Each of the 12 crystals of space group P4/mmm in the table was calculated with r2SCAN in the unnamed plane-wave code, and the rows give the resulting density of states near the Fermi level, elastic constant C12 and formation energy.

| crystal | DOS within 0.2 eV of the Fermi level (states/eV per atom) | C12 (GPa) | formation energy (eV/atom) |
|---|---|---|---|
| HfNbCN | 0.35 | 214 | -1.271 |
| TaWSi2Ge2 | 0.22 | 133 | -0.171 |
| TiWC2 | 0.36 | 228 | -0.547 |
| HfNbC2 | 0.28 | 165 | -0.920 |
| VWSi4 | 0.29 | 148 | -0.362 |
| Ti2CuRu | 0.91 | 140 | -0.435 |
| TiTaC2 | 0.28 | 185 | -0.961 |
| TiMoC2 | 0.40 | 201 | -0.554 |
| Ta3AlRu2 | 0.60 | 105 | -0.294 |
| Ti2Al5W | 0.47 | 142 | -0.317 |
| ZnCdCu2O4 | 0.47 | 160 | -0.858 |
| Ta2AlCu | 0.69 | 89 | -0.087 |

In the elastic constant C12 column, the top value is found for TiWC2 and the bottom value for Ta2AlCu, 228 GPa and 89 GPa respectively. In most pairs of crystals, the one with the higher formation energy has the lower elastic constant C12. The tendency does not hold for TiWC2 compared with HfNbC2. With -0.547 eV/atom its formation energy is higher than the -0.920 eV/atom of HfNbC2, while its elastic constant C12 of 228 GPa is higher than 165 GPa. A mean elastic constant C12 of 199 GPa is found for the 5 crystals that contain carbon, compared with 131 GPa for all others.

Calculations of this kind do not show whether all of these crystals can be made, and some of them exist only on paper.